A table of band gap, volume per atom and formation energy for crystals of 5 elements

We calculated the band gap, volume per atom and formation energy of 11 crystals of 5 elements with r2SCAN in VASP and list the results below. The mean atomic mass is not a calculated result but follows directly from the chemical formula. Calculations of this kind do not show whether all of these crystals can be made, and some of them exist only on paper.

| crystal | structure | band gap (eV) | volume per atom (Å³) | formation energy (eV/atom) | mean atomic mass (u) |
|---|---|---|---|---|---|
| KPH2SO3 | Cm | 5.35 | 14.199 | −1.6620 | 19.02 |
| KBe2BCl2O3 | R32 | 6.36 | 16.401 | −2.5715 | 20.76 |
| SrLaTiFeO6 | F-43m | 0.85 | 12.034 | −3.1157 | 42.62 |
| SrZrTiPbO6 | Pmm2 | 2.77 | 13.505 | −3.1020 | 52.99 |
| ZrHfCo2Ni2Si4 | C2/m | 0.00 | 13.288 | −0.7540 | 61.73 |
| Ba2SrSn4PbO12 | I4/mmm | 1.88 | 13.832 | −2.2660 | 61.82 |
| BaSrTaSnO6 | P4/mmm | 0.00 | 14.216 | −2.8131 | 62.06 |
| ZrHfTiNbSi4 | Pm | 0.00 | 16.134 | −0.8058 | 65.35 |
| Zr2HfTiSi4Ge4 | C2 | 0.00 | 16.598 | −0.4624 | 67.64 |
| AlGa2InSb3P | Pm | 0.00 | 28.213 | −0.2389 | 84.69 |
| AlGa10InSb8As4 | P1 | 0.23 | 27.232 | −0.2793 | 88.03 |

The smallest volume per atom, 12.034 Å³, belongs to SrLaTiFeO6, and the largest, 28.213 Å³, to AlGa2InSb3P. Ordered by volume per atom, the crystals fall roughly into the same order of formation energy. KBe2BCl2O3 is an exception: its volume per atom is larger than that of ZrHfCo2Ni2Si4 (16.401 Å³ against 13.288 Å³), yet its formation energy is lower (−2.5715 eV/atom against −0.7540 eV/atom). Comparing BaSrTaSnO6 with Ba2SrSn4PbO12 gives a further deviation, since BaSrTaSnO6 combines the larger volume per atom (14.216 Å³, against 13.832 Å³ for Ba2SrSn4PbO12) with the lower formation energy (−2.8131 eV/atom, against −2.2660 eV/atom).